We calculate the transverse speed of sound, bulk modulus and estimated Vickers hardness of 8 crystals of four elements with SevenNet-0+D3(BJ), using SevenNet 0.13.0, and collect the results in the table below.

<table>
<tr><th>crystal</th><th>transverse speed of sound (km/s)</th><th>bulk modulus (GPa)</th><th>estimated Vickers hardness (GPa)</th></tr>
<tr><td>AlGa3In2N6 (P31m)</td><td>3.57</td><td>172.0</td><td>11.61</td></tr>
<tr><td>AlGa3In2N6 (P3m1)</td><td>3.49</td><td>168.9</td><td>11.04</td></tr>
<tr><td>Al3GaB2P6 (Pm)</td><td>3.48</td><td>100.1</td><td>5.35</td></tr>
<tr><td>AlIn2PN2 (Cm)</td><td>2.34</td><td>95.1</td><td>4.26</td></tr>
<tr><td>AlGa3In2P6 (P3m1)</td><td>2.54</td><td>74.9</td><td>4.00</td></tr>
<tr><td>Al2Ga2SbAs3 (R3m)</td><td>2.21</td><td>60.1</td><td>3.42</td></tr>
<tr><td>AlGaSbAs (P3m1)</td><td>2.03</td><td>56.1</td><td>2.95</td></tr>
<tr><td>AlGa3In2Sb6 (P3m1)</td><td>1.61</td><td>45.1</td><td>2.11</td></tr>
</table>

The highest bulk modulus belongs to AlGa3In2N6 (P31m), with 172.0 GPa. At the other end, the bulk modulus of AlGa3In2Sb6 is lowest, with 45.1 GPa. Ranked by bulk modulus, the crystals fall in precisely the order they take when ranked by estimated Vickers hardness. The 3 crystals that contain nitrogen have a mean bulk modulus of 145.3 GPa, and the others one of 67.3 GPa. Some of these crystals exist only on paper, and calculations of this kind do not tell whether the others can be made.